We calculated the volume per atom and minimum direct gap of 16 crystals of four elements with rVV10 in the unnamed code. The results are collected in the table.

```
crystal	structure	volume per atom (Å³)	minimum direct gap (eV)
SnH9C3Br	P2_1/m	11.99	4.013
Ca2GeSnF8	P4mm	14.43	3.753
H4CSN2	P-42_1m	12.37	3.729
CsLiCdF4	P4/mmm	19.86	3.710
H4SeCN2	P2_1/c	12.71	3.334
Ba3ZrTi2O9	Cmm2	14.01	2.375
Sr2TiSnO6	P4/mmm	13.12	2.298
ZrTiP2Cl2	Pm	22.56	1.569
NbPb2SbO6	Pmm2	16.79	1.206
Al4B4PN7	Pm	11.47	1.006
ScInGeS4	R3m	22.67	0.999
ScGe2SbS5	P3m1	22.20	0.887
Ge4PbTe4S	R3m	29.06	0.869
ScGeSb3S7	P3m1	23.75	0.693
HfCdGe2O5	P3m1	15.10	0.273
SnBiSbTe4	R-3m	34.79	0.234
```

The minimum direct gap and the volume per atom tend to run in opposite directions: a larger minimum direct gap usually comes with a smaller volume per atom. Ca2GeSnF8 does not follow this tendency: its minimum direct gap is larger than that of Al4B4PN7 (3.753 eV compared with 1.006 eV), yet its volume per atom is larger (14.43 Å³ compared with 11.47 Å³).